# Films that contain selenium, band gap, surface energy and electron affinity

For each of 8 films that contain selenium, the band gap, surface energy and electron affinity were calculated with PBEsol, using the unnamed plane-wave code, and are entered in the table.

| crystal | crystal structure | film | band gap (eV) | surface energy (J/m²) | electron affinity (eV) |
|---|---|---|---|---|---|
| Mg2ZnSe2S(100) | Cmc2_1 | 18.5 Å | 2.499 | 0.5 | 3.6 |
| KNaSe(110) | half-Heusler | 7.7 Å | 1.774 | 0.3 | 2.2 |
| ZrSeO(001) | P2_13 | 11.6 Å | 1.429 | 1.3 | 3.1 |
| ZnCd4Te4Se(100) | I-4m2 | 6.7 Å | 1.287 | 0.3 | 3.9 |
| HfCu2Se3(110) | C2/m | 3.7 Å | 1.025 | 0.5 | 4.4 |
| Al2CuAsSe2(100) | I-4m2 | 3.9 Å | 0.899 | 0.5 | 4.0 |
| ZnInAsSe(11-20) | R3m | 16.7 Å | 0.789 | 0.4 | 4.3 |
| Ge2SnTe2Se(010) | Cm | 10.4 Å | 0.394 | 0.4 | 4.2 |

The largest band gap in the table is that of Mg2ZnSe2S(100) (2.499 eV), the smallest that of Ge2SnTe2Se(010) (0.394 eV). On the whole, crystals with a larger band gap have a smaller electron affinity, though not without exception. Compare HfCu2Se3(110) with Ge2SnTe2Se(010): HfCu2Se3(110) has the larger band gap (1.025 eV against 0.394 eV) but the larger electron affinity (4.4 eV against 4.2 eV).